So we have 6 crystals that contain beryllium. For each, the table shows the maximum zone-centre phonon frequency without LO shift, formation energy and minimum optical phonon frequency, calculated with PET-MAD-S 1.6. The code was UPET 0.3.1.

| crystal | structure | max. phonon at Γ, no LO shift (cm⁻¹) | formation energy (eV/atom) | min. optical phonon at Γ (cm⁻¹) |
|---|---|---|---|---|
| Be3AlBi2P | P-6m2 | 584 | 0.2687 | -192.6 |
| Be2CdGe2 | P4/nmm | 554 | 0.3093 | -56.3 |
| MgBeHg2Te4 | P3m1 | 458 | -0.4280 | 20.9 |
| BeSn2PbAs4 | I-4 | 433 | -0.0173 | 43.9 |
| Zn3Be2Te4Se | Imm2 | 482 | -0.5835 | 49.9 |
| BeCuSn2As4 | I-4 | 495 | -0.1246 | 77.1 |

The formation energy runs from -0.5835 eV/atom for Zn3Be2Te4Se up to 0.3093 eV/atom for Be2CdGe2. The formation energy and the minimum optical phonon frequency mostly pull in opposite directions. The crystals with the higher formation energy tend to have the lower minimum optical phonon frequency. The trend isn't perfect. Compare Be2CdGe2 with Be3AlBi2P. Formation energy: 0.3093 eV/atom and 0.2687 eV/atom. Minimum optical phonon frequency: -56.3 cm⁻¹ and -192.6 cm⁻¹. So Be2CdGe2 has the higher formation energy, but its minimum optical phonon frequency is higher.

Let's read the phonon table. Any frequency below zero is an imaginary frequency. When one shows up, this form of the structure is not stable.